Work function, mean nearest-neighbour distance and surface energy: calculated values for films with (0001) faces

For 8 films with (0001) faces, the work function, mean nearest-neighbour distance and surface energy were calculated with PBEsol in GPAW. The results are listed in the table below.

```
crystal       crystal structure    film  work function (eV)  mean nearest-neighbour distance (Å)  surface energy (J/m²)
NbSi2(0001)              P6_222  10.9 Å                 4.1                               2.5740                  2.534
Li3Al2(0001)               R-3m  14.0 Å                 4.2                               2.6892                  2.009
Zr(0001)                    hcp  10.2 Å                 4.3                               3.0274                  1.792
W4Mo(0001)                 R-3m  13.7 Å                 4.3                               2.6276                  3.856
WSi2(0001)               P6_222   4.4 Å                 4.5                               2.5301                  2.340
Te(0001)                 P3_121  10.0 Å                 4.4                               2.7966                  0.490
Li5Sn2(0001)               R-3m  19.8 Å                 3.5                               2.8104                  0.824
Ge(0001)                    hcp   7.5 Å                 4.4                               2.9088                  0.655
```

No crystal in the table exceeds the surface energy of W4Mo(0001), which is 3.856 J/m², and none falls below that of Te(0001), which is 0.490 J/m². Sorted by surface energy, the crystals fall roughly into the reverse order by mean nearest-neighbour distance. A higher surface energy usually comes with a smaller mean nearest-neighbour distance. Compare Zr(0001) (surface energy 1.792 J/m², mean nearest-neighbour distance 3.0274 Å) with Te(0001) (surface energy 0.490 J/m², mean nearest-neighbour distance 2.7966 Å). The surface energy is higher for Zr(0001), but the mean nearest-neighbour distance is larger, contrary to the tendency.